Bismuth-doped crystals: substitution energy, distance to the site's neighbours and maximum atomic spin moment

Using PBEsol in the unnamed plane-wave code, we calculated the substitution energy, distance to the site's neighbours and maximum atomic spin moment of 13 bismuth-doped crystals, and the results are listed below.

```
crystal    crystal structure                      defect  substitution energy (eV)  mean distance to neighbours (Å)  max. spin moment of an atom (μB)
MgTe                     R3m  Bi-doped, cell of 42 atoms                      2.70                           2.8716                               0.3
Mg2Cd3Se5              I-4m2  Bi-doped, cell of 50 atoms                      2.72                           2.8201                               0.2
Fe3Sn               P6_3/mmc  Bi-doped, cell of 24 atoms                      1.36                           2.7537                               2.3
VCo2Sn               Heusler  Bi-doped, cell of 32 atoms                      1.78                           2.6167                               1.0
SiS2                   I-42d  Bi-doped, cell of 48 atoms                      2.69                           2.5877                               0.1
GeNi2O4               spinel  Bi-doped, cell of 28 atoms                      1.25                           2.2976                               1.5
Sr4SnO6                 R-3c  Bi-doped, cell of 44 atoms                      2.89                           2.2467                               0.1
Mg2HfGeO6                 R3  Bi-doped, cell of 40 atoms                      7.82                           2.2308                               0.2
Cd2SiGeO6                 R3  Bi-doped, cell of 40 atoms                      6.31                           2.1962                               0.1
TiO2                I4_1/amd  Bi-doped, cell of 30 atoms                      7.67                           2.1570                               0.1
TiZnO3                   R3c  Bi-doped, cell of 40 atoms                      7.22                           2.1433                               0.1
SiO2                  P3_221  Bi-doped, cell of 27 atoms                      7.32                           2.0984                               0.2
Sc2Ge2O7                C2/m  Bi-doped, cell of 33 atoms                      3.96                           2.0902                               0.2
```

A higher substitution energy mostly comes with a smaller distance to the site's neighbours in this table, though not in every case. Exceptions exist. For Bi-doped Mg2HfGeO6, the substitution energy is 7.82 eV and the distance to the site's neighbours 2.2308 Å, for Bi-doped Sc2Ge2O7 they are 3.96 eV and 2.0902 Å, so the substitution energy of Bi-doped Mg2HfGeO6 is higher while its distance to the site's neighbours is larger. At the top end of the substitution energy range sits Bi-doped Mg2HfGeO6 with 7.82 eV, and at the bottom end sits Bi-doped GeNi2O4 with 1.25 eV.